For 13 crystals of four elements I calculated the band gap and refractive index with PBEsol, using VASP. The results are in the table.

| crystal | structure | band gap (eV) | long-wavelength refractive index |
|---|---|---|---|
| Ca2MgC3N6 | C2/m | 3.6 | 1.86 |
| Cs2AlAgF6 | Fm-3m | 3.4 | 1.61 |
| Ba2TaBiO6 | R-3 | 2.4 | 2.39 |
| La2MgGeO6 | R-3 | 4.4 | 2.18 |
| MgZn2CdS4 | Cm | 1.9 | 2.36 |
| BaSrZr2O6 | Fm-3m | 3.2 | 2.19 |
| LiSiBO4 | I-4 | 6.5 | 1.66 |
| MgBeCdS3 | P3m1 | 2.1 | 2.28 |
| Y2ScAg3O6 | C2/m | 2.4 | 2.33 |
| HfSiSn2O8 | Immm | 2.0 | 2.10 |
| Y3Al2InN6 | P31m | 1.2 | 2.59 |
| PbSbAsO6 | P312 | 2.0 | 2.14 |
| Al4GaAs3P2 | I-4m2 | 1.4 | 3.10 |

In terms of refractive index, Al4GaAs3P2 was at the top with 3.10 and Cs2AlAgF6 at the bottom with 1.61. The refractive index and the band gap tended to move in opposite directions: where the refractive index was higher, the band gap was mostly smaller. One exception was Ba2TaBiO6: its refractive index was higher than that of HfSiSn2O8 (2.39 against 2.10), yet its band gap was larger (2.4 eV against 2.0 eV).